For 11 films that contain germanium I calculated the electron affinity and band gap with PBE, running the calculations in VASP 6.6.1. The results are in the table that follows. The crystal structures used here had already been relaxed with PBEsol.

| crystal | crystal structure | film | electron affinity (eV) | band gap (eV) |
|---|---|---|---|---|
| Si2Ge2F(010) | – | 13 Å, H-capped, F at the surface | 6.39 | 0.337 |
| BeGeAs2(11-20) | P3m1 | 7.6 Å | 4.49 | 0.701 |
| Si4GeC(010) | Imm2 | 3.6 Å | 4.17 | 0.194 |
| Ge2SnSe3(11-20) | P3m1 | 6.0 Å | 4.10 | 0.429 |
| SiGeN2O(001) | P2_1 | 4.8 Å | 3.99 | 2.507 |
| SiGe(010) | Ama2 | 22.2 Å, H-capped | 3.86 | 0.651 |
| SiGe3(10-10) | P6_3mc | 13.7 Å, H-capped | 3.73 | 0.630 |
| SiGe3Sn2(11-20) | P3m1 | 8.4 Å, H-capped | 3.58 | 0.932 |
| MgGeN2(100) | Pna2_1 | 13.7 Å | 3.39 | 1.435 |
| SiGe2Sn(11-20) | R3m | 6.2 Å, H-capped | 3.38 | 1.299 |
| Si2GeSn(11-20) | P3m1 | 6.1 Å, H-capped | 3.18 | 1.863 |

I find the largest electron affinity for Si2Ge2F(010), 6.39 eV, and the smallest for Si2GeSn(11-20), 3.18 eV. On the whole, the electron affinity is smaller where the band gap is larger, though not in every case. SiGeN2O(001) and SiGe3Sn2(11-20) go against this: with 2.507 eV against 0.932 eV, SiGeN2O(001) has the larger band gap, while its electron affinity (3.99 eV) is larger than that of SiGe3Sn2(11-20) (3.58 eV).